**Results for carbon interstitials: density of states near the Fermi level, maximum shift of a host atom and defect formation energy**

For 11 carbon interstitials, the table gives the density of states near the Fermi level, maximum shift of a host atom and defect formation energy as calculated with r2SCAN in VASP.

```
crystal   crystal structure                            defect  DOS within 0.4 eV of the Fermi level (states/eV per atom)  max. shift of a host atom (Å)  defect formation energy (eV)
Ti3Al8Mo               Amm2  C interstitial, cell of 37 atoms                                                      0.502                           0.10                          0.23
WN                  WC type  C interstitial, cell of 37 atoms                                                      0.440                           0.68                          2.63
TiH2               fluorite  C interstitial, cell of 49 atoms                                                      0.439                           0.14                          1.91
NbAl6W                 C2/m  C interstitial, cell of 25 atoms                                                      0.343                           0.15                          1.87
TiVC2                  R-3m  C interstitial, cell of 29 atoms                                                      0.342                           0.48                          3.32
LaC2                 I4/mmm  C interstitial, cell of 25 atoms                                                      0.329                           0.54                          1.60
Zr2TiN3                P2/m  C interstitial, cell of 25 atoms                                                      0.327                           0.74                          3.42
NbB2                 P6/mmm  C interstitial, cell of 25 atoms                                                      0.282                           0.19                          6.42
RuB2                   Pmmn  C interstitial, cell of 25 atoms                                                      0.249                           0.31                          5.47
SbAs                    R3m  C interstitial, cell of 33 atoms                                                      0.226                           0.81                          3.39
RuReB4                P-6m2  C interstitial, cell of 25 atoms                                                      0.221                           0.86                          5.45
```

As a tendency, crystals whose density of states near the Fermi level is higher have a smaller maximum shift of a host atom. A counterexample is the C interstitial in WN, whose density of states near the Fermi level of 0.440 states/eV per atom is higher than the 0.282 states/eV per atom of the C interstitial in NbB2, while its maximum shift of a host atom, 0.68 Å, is larger than the 0.19 Å found for the C interstitial in NbB2. Although the density of states near the Fermi level of the C interstitial in WN (0.440 states/eV per atom) is close to that of the C interstitial in TiH2 (0.439 states/eV per atom), their maximum shift of a host atom differs clearly: 0.68 Å against 0.14 Å. The maximum shift of a host atom ranges from 0.10 Å for the C interstitial in Ti3Al8Mo to 0.86 Å for the C interstitial in RuReB4.